Computed density and volume per atom for crystals of space group I4/mmm

We consider 12 crystals of space group I4/mmm. Their density and volume per atom were calculated at the PET-OMAD-S level with UPET and are listed in the table.

```
crystal    density (g/cm³)  volume per atom (Å³)
Pd5B                 11.00                 13.66
Ti2CdPb               9.12                 18.90
AlAg3                 9.00                 16.18
TiTaAl2               7.36                 15.96
LaCo2B2               7.25                 12.76
SrPd2Si2              6.56                 18.06
LaCu2Si2              6.48                 16.52
YSc2In2N5             6.40                 12.42
Ba2HfTe4              6.15                 37.16
ZrTi3N4               6.04                 10.00
CaCu2Si2              4.72                 15.71
BaAl4                 3.55                 22.94
```

The volume per atom ranges from 10.00 Å³ for ZrTi3N4 to 37.16 Å³ for Ba2HfTe4. Within this table, the density and the volume per atom show no clear relation. For a crystal, the density equals the mean atomic mass over the volume per atom. Taking the mass in u and the volume in Å³, the density in g/cm³ is 1.6605 times this ratio. With almost equal densities (6.15 g/cm³ for Ba2HfTe4, 6.04 g/cm³ for ZrTi3N4), the two crystals still differ distinctly in volume per atom: 37.16 Å³ against 10.00 Å³.